A table of 17 films that contain chlorine is given below, with the ionisation energy and electron affinity of each. These quantities were computed with HSE06@PBE, and GPAW 26.7.0 was used for the calculations. Before these calculations, the crystal structures had been relaxed with r2SCAN.

| crystal | crystal structure | film | ionisation energy (eV) | electron affinity (eV) |
|---|---|---|---|---|
| Cs3BrCl2(11-20) | P-3m1 | 9.9 Å | 6.125 | 1.12 |
| BaCSNCl(010) | P2_1/m | 9.3 Å | 6.419 | 1.17 |
| KCl(110) | rock salt | 8.8 Å | 6.828 | 1.21 |
| NaCl(001) | rock salt | 14.0 Å | 7.720 | 1.32 |
| LiCl(110) | rock salt | 7.2 Å | 7.796 | 1.41 |
| Rb2ICl(110) | P4/mmm | 14.6 Å | 5.786 | 1.42 |
| Li2HCl(11-20) | R-3m | 5.0 Å | 5.872 | 1.50 |
| LaCl3(0001) | P6_3/m | 8.7 Å | 8.071 | 1.52 |
| CaBrCl(110) | P2/m | 14.2 Å | 7.793 | 1.90 |
| CaCl2(010) | Pnnm | 9.6 Å | 8.795 | 2.04 |
| Ba2PCl(11-20) | R-3m | 6.9 Å | 3.278 | 2.05 |
| CsGeCl3(11-20) | R3m | 11.6 Å | 6.230 | 2.60 |
| NaAgCl2(001) | – | 11 Å, Na at the surface | 5.936 | 2.69 |
| InCl(100) | Cmcm | 4.3 Å | 6.036 | 2.75 |
| CsGeBr2Cl(010) | Cm | 16.0 Å | 6.039 | 2.99 |
| Cs2NaInCl6(110) | Fm-3m | 11.1 Å | 7.844 | 3.51 |
| AgCl(001) | rock salt | 16.3 Å | 6.641 | 4.17 |

A clear link between electron affinity and ionisation energy is not apparent in this set of crystals. The electron affinity of CaCl2(010) (2.04 eV) is close to that of Ba2PCl(11-20) (2.05 eV). Their ionisation energy, however, differs clearly, with 8.795 eV for CaCl2(010) against 3.278 eV for Ba2PCl(11-20).